**Density of states near the Fermi level and change in volume per atom of point defects in crystals that contain indium**

Calculations with PBEsol in VASP yielded the density of states near the Fermi level and change in volume per atom of 19 point defects in crystals that contain indium, which are listed below.

| crystal | crystal structure | defect | DOS within 0.4 eV of the Fermi level (states/eV per atom) | change in volume (%) |
|---|---|---|---|---|
| InFe3C | Pm-3m | 25% Al | 1.004 | -1.98 |
| La2InRu6Si3 | Pmm2 | Y-doped, cell of 24 atoms | 0.849 | -1.32 |
| Lu2InPd2 | P4/mbm | 12.5% Cu | 0.582 | -0.58 |
| In5Ni6Cu | Pmm2 | 10% Pb | 0.506 | 0.66 |
| Nb2InC | P6_3/mmc | N-doped, cell of 32 atoms | 0.451 | -0.34 |
| Li2InNi | F-43m | Zn-doped, cell of 32 atoms | 0.450 | -0.32 |
| InSb | I-4m2 | 25% Sn, −0.8% biaxial strain in the (001) plane | 0.413 | 0.57 |
| Zr2InC | P6_3/mmc | 12.5% Zn | 0.403 | -0.67 |
| GaInBi2 | P-4m2 | 12.5% Zn | 0.394 | -0.40 |
| In2SbN | P-4m2 | S-doped, cell of 32 atoms | 0.371 | 3.52 |
| GaInSe2 | P4/mmm | 25% Si | 0.363 | -0.02 |
| In3Au2Pd | Cmmm | Ag-doped, cell of 36 atoms | 0.350 | 0.97 |
| Mg3InAg4 | R-3m | Cu-doped, cell of 32 atoms | 0.261 | -0.80 |
| CaIn2Si2 | P4mm | 12.5% Pb | 0.215 | -0.06 |
| In2SbAs | R3m | Hg-doped, cell of 28 atoms | 0.150 | -0.46 |
| InBP2 | P3m1 | Zn-doped, cell of 36 atoms | 0.148 | -2.23 |
| In2SbP | P3m1 | Sn-doped, cell of 36 atoms | 0.121 | 0.68 |
| AlInSbAs | R3m | P-doped, cell of 28 atoms | 0.072 | -0.73 |
| In2CO | P-6m2 | As-doped, cell of 32 atoms | 0.071 | 4.40 |

Within this set, the density of states near the Fermi level does not vary in any consistent way with the change in volume per atom. The highest density of states near the Fermi level in the table is that of InFe3C with 25% Al, at 1.004 states/eV per atom, whereas As-doped In2CO, at 0.071 states/eV per atom, has the lowest.